Summary of density of states near the Fermi level, volume per atom and density for crystals that contain lutetium

The table below lists the density of states near the Fermi level, volume per atom and density of 10 crystals that contain lutetium, as calculated with PBEsol in VASP. The mean atomic mass is included for reference. It is determined by the formula, not by the calculations.

| crystal | DOS within 0.2 eV of the Fermi level (states/eV per atom) | volume per atom (Å³) | density (g/cm³) | mean atomic mass (u) |
|---|---|---|---|---|
| Lu2Y (R-3m) | 1.438 | 28.642 | 8.481 | 146.28 |
| TbLuTe2 (R-3m) | 2.155 | 27.601 | 8.860 | 147.28 |
| LuPtBi (P4_2/mmc) | 0.456 | 24.568 | 13.045 | 193.01 |
| LuYInNi2 (Amm2) | 0.550 | 19.135 | 8.610 | 99.22 |
| LuGa2Ni2 (I4/mmm) | 0.742 | 15.329 | 9.355 | 86.36 |
| TbLuMn4 (F-43m) | 2.030 | 14.506 | 10.563 | 92.28 |
| Lu2CoIrC2 (Pmmm) | 0.493 | 14.470 | 11.956 | 104.19 |
| CeLu2YO6 (R32) | 0.757 | 13.769 | 8.140 | 67.50 |
| LuNi2SiB2 (I4/mmm) | 0.350 | 12.299 | 7.697 | 57.01 |
| LuMg2B6 (Cmmm) | 0.187 | 10.019 | 5.312 | 32.05 |

The density ranges from 5.312 g/cm³ for LuMg2B6 to 13.045 g/cm³ for LuPtBi. In general, crystals with a higher density also have a higher mean atomic mass, although the relation is not strict.

The tendency is not followed by LuGa2Ni2 and Lu2Y. Here LuGa2Ni2 has the higher density, 9.355 g/cm³ compared with 8.481 g/cm³, while its mean atomic mass of 86.36 u is lower than the value of 146.28 u for Lu2Y. Heavier atoms would by themselves make Lu2Y denser than LuGa2Ni2. They occupy more space, however (28.642 Å³ per atom against 15.329 Å³), and this accounts for its lower density. These results do not indicate whether each crystal can actually be made, and some of the crystals exist only on paper.